The table below lists the distance to the site's neighbours and change in volume per atom of 10 bismuth-doped crystals, all calculated with BEEF-vdW in VASP.

```
crystal    crystal structure                      defect  mean distance to neighbours (Å)  change in volume (%)
TiO2                I4_1/amd  Bi-doped, cell of 30 atoms                           2.1961                   5.2
Cu2ZnSnS4                I-4  Bi-doped, cell of 40 atoms                           2.7270                   4.9
CdSe               rock salt  Bi-doped, cell of 32 atoms                           3.1025                   3.6
Al                       fcc  Bi-doped, cell of 36 atoms                           3.0160                   3.6
ZnS              zinc blende  Bi-doped, cell of 32 atoms                           2.6474                   3.5
Mg8SiGe3               Pm-3m  Bi-doped, cell of 24 atoms                           2.9847                   3.3
ScTe               NiAs type  Bi-doped, cell of 36 atoms                           3.2180                   1.7
BeSe             zinc blende  Bi-doped, cell of 54 atoms                           2.4556                   1.5
MgSe             zinc blende  Bi-doped, cell of 54 atoms                           2.8388                   1.5
Cu3SbS4                I-42m  Bi-doped, cell of 32 atoms                           2.6404                   1.1
```

Knowing the distance to the site's neighbours of a crystal in this set says little about its change in volume per atom. Of all entries, Bi-doped TiO2 shows the largest change in volume per atom and Bi-doped Cu3SbS4 the smallest.